**Crystals that contain scandium compared by band gaps**

Using the unnamed code with r2SCAN+D3(BJ), we computed the band gaps of 10 crystals that contain scandium. The table summarizes the results. Prior to these calculations, each structure was relaxed using r2SCAN. Mean atomic masses come from the chemical formulas, not from the calculations.

| crystal | structure | mean atomic mass (u) | band gap (eV) |
|---|---|---|---|
| ScAl3O6 | R-3 | 22 | 5.6 |
| MgSc2GeO6 | P2_1/c | 28 | 5.0 |
| YScO3 | Cm | 36 | 4.4 |
| KScZr2O6 | Amm2 | 36 | 3.9 |
| KScTi2O6 | Amm2 | 28 | 2.9 |
| Sc3AlGa2N6 | Cm | 32 | 2.6 |
| Y2ScGaN4 | Pm | 44 | 2.0 |
| Sc2AlIn2N5 | C2/m | 42 | 2.0 |
| ScZrHg6 | P-6m2 | 167 | 0.0 |
| ScPd7As2 | I4/mmm | 94 | 0.0 |

For the 5 crystals that contain oxygen, the mean band gap is 4.4 eV, compared with 1.3 eV for all other entries. Crystals with a higher mean atomic mass tend to have a smaller band gap. YScO3 runs against this trend: its mean atomic mass is higher than that of KScTi2O6 (36 u against 28 u), yet its band gap, at 4.4 eV, is larger than the 2.9 eV of KScTi2O6.